Results for crystals of space group Pm that contain phosphorus: formation energies

For 12 crystals of space group Pm that contain phosphorus, the formation energies were calculated with PBE using VASP 6.6.1. The results are tabulated below. The mean atomic mass was added from the formula and did not come from the calculations.

```
crystal        mean atomic mass (u)  formation energy (eV/atom)
TaNbAsP                          95                       -0.80
Lu2Ni12AsP6                      63                       -0.74
AlGaIn3P5                        60                       -0.33
Al3GaB2P6                        30                       -0.32
AlGa3In4As2P6                    64                       -0.30
Al2Ga2Sb2AsP                     68                       -0.25
GaIn3As3P                        84                       -0.25
Ga2BP3                           41                       -0.23
Ga3In3SbAs4P                     84                       -0.23
Be2Ge2AsP3                       41                       -0.19
Ga4In2Sb3As2P                    88                       -0.19
SiGe5P8                          46                        0.20
```

SiGe5P8 came out with the highest formation energy (0.20 eV/atom), while TaNbAsP had the lowest formation energy (-0.80 eV/atom). Across these crystals, the mean atomic mass showed no clear dependence on the formation energy.

The calculations left open whether each of these crystals can be made. Some were only ever described on paper.